## Calculated electron affinity, ionisation energy and minimum direct gap for films that contain phosphorus

For 12 films that contain phosphorus the table gives electron affinity, ionisation energy and minimum direct gap. The numbers were calculated with PBE+D3, run in SIESTA. Before these calculations, the structures had been relaxed with PBE.

| crystal | crystal structure | film | electron affinity (eV) | ionisation energy (eV) | minimum direct gap (eV) |
|---|---|---|---|---|---|
| AlGa4P5(100) | I-4 | 8.7 Å | 3.283 | 4.5 | 1.354 |
| Al3As2P(11-20) | P3m1 | 4.0 Å | 3.514 | 5.6 | 2.218 |
| GaInAsP(11-20) | P3m1 | 8.3 Å | 3.627 | 5.1 | 1.523 |
| Ga5As3P2(11-20) | R3m | 8.0 Å | 3.804 | 5.0 | 1.605 |
| AlIn4P5(100) | Imm2 | 8.3 Å | 3.808 | 5.3 | 1.470 |
| AlIn4As4P(11-20) | R3m | 8.6 Å | 3.866 | 5.0 | 1.154 |
| GaP(110) | zinc blende | 11.7 Å | 3.989 | 5.2 | 1.848 |
| InBSbP(11-20) | P3m1 | 3.9 Å | 4.043 | 5.0 | 1.033 |
| Al5As4P(11-20) | R3m | 8.0 Å | 4.111 | 5.3 | 1.471 |
| Al2GaP3(100) | I-4m2 | 5.8 Å | 4.930 | 5.4 | 0.606 |
| Al2AsP(010) | Cm | 6.0 Å | 4.946 | 5.3 | 0.323 |
| ZnGeP2(110) | I-42d | 5.8 Å | 5.048 | 5.4 | 0.431 |

The largest minimum direct gap belongs to Al3As2P(11-20), at 2.218 eV, and the smallest minimum direct gap to Al2AsP(010), at 0.323 eV. As the minimum direct gap goes up, the electron affinity mostly goes down.

Take GaP(110) and AlGa4P5(100): the minimum direct gap is larger for GaP(110) (1.848 eV against 1.354 eV), but the electron affinity is larger (3.989 eV against 3.283 eV). Compare Al5As4P(11-20) with AlIn4As4P(11-20) as well. The minimum direct gap is larger for Al5As4P(11-20), 1.471 eV against 1.154 eV, yet the electron affinity of Al5As4P(11-20) is larger: 4.111 eV against 3.866 eV for AlIn4As4P(11-20).